# Calculated Poisson's ratio, formation energy and minimum optical phonon frequency of crystals that contain germanium

Given below: Poisson's ratio, formation energy and minimum optical phonon frequency of 11 crystals that contain germanium. All values were calculated with PET-OMat-S+D3(BJ), using UPET.

| crystal | Poisson's ratio | formation energy (eV/atom) | min. optical phonon at Γ (cm⁻¹) |
|---|---|---|---|
| Ge3Sn3N8 (R3) | 0.309 | 0.0520 | 86 |
| In2GeTe (I-42d) | 0.303 | −0.0981 | 37 |
| GeSn2Se5S (Cm) | 0.296 | −0.3197 | 52 |
| Ga2CdGeAs4 (I-42m) | 0.288 | −0.1427 | 43 |
| GeSnSeS3 (P3m1) | 0.276 | −0.3588 | 31 |
| SrScGeH (P-6m2) | 0.267 | −0.6243 | 102 |
| TiGeTe6 (C2/m) | 0.265 | −0.3025 | 23 |
| GeSnS4 (P2/m) | 0.262 | −0.4315 | 84 |
| Si3Ge4Pb (Amm2) | 0.256 | 0.1664 | 18 |
| Si3Ge6Sn5 (R3m) | 0.234 | 0.0847 | 28 |
| SrGaGeH (P3m1) | 0.178 | −0.5364 | 125 |

The highest formation energy belongs to Si3Ge4Pb, at 0.1664 eV/atom. The lowest belongs to SrScGeH, at −0.6243 eV/atom. Formation energy and minimum optical phonon frequency mostly run opposite: a higher formation energy usually means a lower minimum optical phonon frequency. Counterexample: Ge3Sn3N8 and GeSnSeS3. Formation energy: 0.0520 eV/atom and −0.3588 eV/atom. Minimum optical phonon frequency: 86 cm⁻¹ and 31 cm⁻¹. So Ge3Sn3N8 has the higher formation energy and yet the higher minimum optical phonon frequency.